# Band gap, mean nearest-neighbour distance and ionisation energy of films that contain arsenic

Here are 17 films that contain arsenic with their band gap, mean nearest-neighbour distance and ionisation energy. The values come from r2SCAN calculations run in VASP 6.6.1.

\begin{tabular}{lrrrrr}
\hline
crystal & crystal structure & film & band gap (eV) & mean nearest-neighbour distance (Å) & ionisation energy (eV) \\
\hline
InAs(110) & zinc blende & 6.4 Å & 0.73 & 2.6335 & 5.131 \\
Tl3AsSe2S(010) & Cm & 14.4 Å & 1.34 & 2.6300 & 4.785 \\
In3AsP2(11-20) & P3m1 & 8.4 Å & 1.46 & 2.5459 & 5.350 \\
In4AsP3(010) & Cm & 6.3 Å & 1.49 & 2.5402 & 5.625 \\
Al4GaSb4As(010) & Cm & 4.3 Å & 1.75 & 2.5296 & 5.420 \\
AlInAs2(11-20) & R3m & 6.3 Å & 0.75 & 2.4859 & 5.417 \\
AlGaSbAs(11-20) & R3m & 4.2 Å & 1.80 & 2.4525 & 5.433 \\
Ga3In2As5(010) & Cm & 4.1 Å & 1.86 & 2.4390 & 5.401 \\
Al2GaAs3(11-20) & P3m1 & 8.0 Å & 1.45 & 2.4313 & 5.515 \\
Al4SbAs3(010) & Cm & 4.1 Å & 2.15 & 2.4186 & 5.777 \\
SrZnAsF(100) & P4/nmm & 4.1 Å & 1.29 & 2.4152 & 4.237 \\
AlAs(10-10) & wurtzite & 10.5 Å & 1.92 & 2.4136 & 5.606 \\
AlGa2As3(010) & Cmc2\_1 & 3.5 Å & 2.42 & 2.3950 & 5.660 \\
AlGaAsP(11-20) & P3m1 & 7.9 Å & 1.98 & 2.3582 & 5.670 \\
GaB2As3(100) & Imm2 & 3.6 Å & 1.66 & 2.0603 & 5.502 \\
Ga2AsN(100) & Pmn2\_1 & 5.4 Å & 1.27 & 2.0422 & 5.429 \\
CsAsF6(11-20) & R-3 & 11.1 Å & 6.54 & 1.9144 & 9.705 \\
\hline
\end{tabular}

- Crystals with a higher ionisation energy mostly have a larger band gap as well, though not in every case.
- Compare Al2GaAs3(11-20) and Ga3In2As5(010): Al2GaAs3(11-20) has an ionisation energy of 5.515 eV and Ga3In2As5(010) one of 5.401 eV, so Al2GaAs3(11-20) has the higher ionisation energy. Its band gap is smaller, though: 1.45 eV for Al2GaAs3(11-20), 1.86 eV for Ga3In2As5(010).
- Ga2AsN(100) and In3AsP2(11-20) are another exception: Ga2AsN(100) has the higher ionisation energy (5.429 eV against 5.350 eV), yet its band gap is smaller (1.27 eV against 1.46 eV).
- The ionisation energy runs from 4.237 eV for SrZnAsF(100) up to 9.705 eV for CsAsF6(11-20).